**Densities of states near the Fermi level of crystals of space group P2/m**

The table below lists the densities of states near the Fermi level of 9 crystals of space group P2/m, which we calculate with LDA in GPAW. A relaxation with rev-vdW-DF2 provides the crystal structures for these calculations. We take the mean atomic mass from the formula, not from the calculations.

| crystal | DOS within 0.2 eV of the Fermi level (states/eV per atom) | mean atomic mass (u) |
|---|---|---|
| WSnSe4 | 0.39 | 103.07 |
| PtSnTe4 | 0.39 | 137.36 |
| TiMoCl4 | 0.47 | 47.60 |
| ReSnTe4 | 0.50 | 135.89 |
| WSnTe4 | 0.52 | 135.49 |
| PtWSe4 | 0.55 | 115.80 |
| TiSnTe4 | 0.56 | 112.83 |
| PtMoS4 | 0.56 | 69.88 |
| TiPtTe4 | 0.63 | 125.56 |

Across the table, mean atomic mass and density of states near the Fermi level vary without a clear pattern between them. The mean atomic mass of PtSnTe4 (137.36 u) is close to that of WSnTe4 (135.49 u), while their densities of states near the Fermi level differ clearly: 0.39 states/eV per atom against 0.52 states/eV per atom. On average, the density of states near the Fermi level comes to 0.47 states/eV per atom for the 5 crystals that contain tin and to 0.55 states/eV per atom for the rest.